Computed density, mean nearest-neighbour distance and formation energy for a set of crystals of space group I4/mmm

This table gives calculated density, mean nearest-neighbour distance and formation energy for 9 crystals of space group I4/mmm. The method is PET-OMat-S, and the program is UPET. Mean atomic masses are given by the formula of each crystal and are not results of the calculations.

```
crystal     density (g/cm³)  mean nearest-neighbour distance (Å)  mean atomic mass (u)  formation energy (eV/atom)
Ta2Cu3                 12.7                               2.6491                110.51                        0.11
Nb2W2C3                11.5                               2.1478                 84.22                       −0.20
HfCd3                  10.0                               3.0646                128.93                        0.13
Ga2FeNi5N2              7.9                               2.0446                 51.68                       −0.17
TbNi2B2C                7.9                               1.8604                 51.66                       −0.54
BaYAs                   5.7                               2.9546                100.39                       −0.66
LaSi2                   4.2                               2.4840                 65.03                       −0.24
Al6Co                   3.5                               2.6606                 31.55                       −0.16
Li2P2C                  1.2                               2.0305                 17.57                       −0.06
```

In general, the density is higher where the mean atomic mass is higher, though not in every case. LaSi2 and TbNi2B2C go against the tendency. With 65.03 u against 51.66 u, the mean atomic mass of LaSi2 is higher, while its density, 4.2 g/cm³, is lower than that of TbNi2B2C, 7.9 g/cm³. For LaSi2 the mean atomic mass is larger than for TbNi2B2C, but the volume per atom is larger still, 25.57 Å³ against 10.91 Å³. Density being mean atomic mass over volume per atom, LaSi2 ends up the less dense crystal.